# Films that contain magnesium: mean nearest-neighbour distance and work function

Listed below are the mean nearest-neighbour distance and work function of 10 films that contain magnesium. The numbers come from calculations with PBE as the method and VASP as the code.

<table>
<tr><th>crystal</th><th>crystal structure</th><th>film</th><th>mean nearest-neighbour distance (Å)</th><th>work function (eV)</th></tr>
<tr><td>MgO(001)</td><td>Pm-3n</td><td>3.8 Å</td><td>1.9356</td><td>3.985</td></tr>
<tr><td>Mg3Zn5Cd2(100)</td><td>–</td><td>8 Å, Cd at the surface</td><td>2.7653</td><td>4.005</td></tr>
<tr><td>Mg6CdPd(0001)</td><td>–</td><td>10 Å, Pd at the surface</td><td>2.9186</td><td>3.887</td></tr>
<tr><td>MgAl4(10-11)</td><td>R-3m</td><td>5.0 Å</td><td>2.6700</td><td>4.009</td></tr>
<tr><td>MgIn3(111)</td><td>Cu3Au type</td><td>10.7 Å</td><td>3.2131</td><td>3.836</td></tr>
<tr><td>BaSrMg2(010)</td><td>–</td><td>8 Å, Ba at the surface</td><td>3.2905</td><td>2.691</td></tr>
<tr><td>MgAg2(110)</td><td>C2/m</td><td>5.9 Å</td><td>2.8014</td><td>3.896</td></tr>
<tr><td>Mg3Au(0001)</td><td>P6_3/mmc</td><td>17.0 Å</td><td>2.7675</td><td>3.296</td></tr>
<tr><td>MgCd3(0001)</td><td>P6_3/mmc</td><td>5.1 Å</td><td>3.1236</td><td>3.853</td></tr>
<tr><td>MgAl(10-10)</td><td>R-3m</td><td>5.3 Å</td><td>2.8337</td><td>3.916</td></tr>
</table>

Crystals with a larger mean nearest-neighbour distance tend to have a smaller work function. Compare Mg6CdPd(0001) with Mg3Au(0001): although Mg6CdPd(0001) has the larger mean nearest-neighbour distance, 2.9186 Å as opposed to 2.7675 Å, its work function (3.887 eV) is larger than that of Mg3Au(0001) (3.296 eV). No crystal here exceeds MgAl4(10-11) in work function, which reaches 4.009 eV, and none falls below BaSrMg2(010), which comes to 2.691 eV.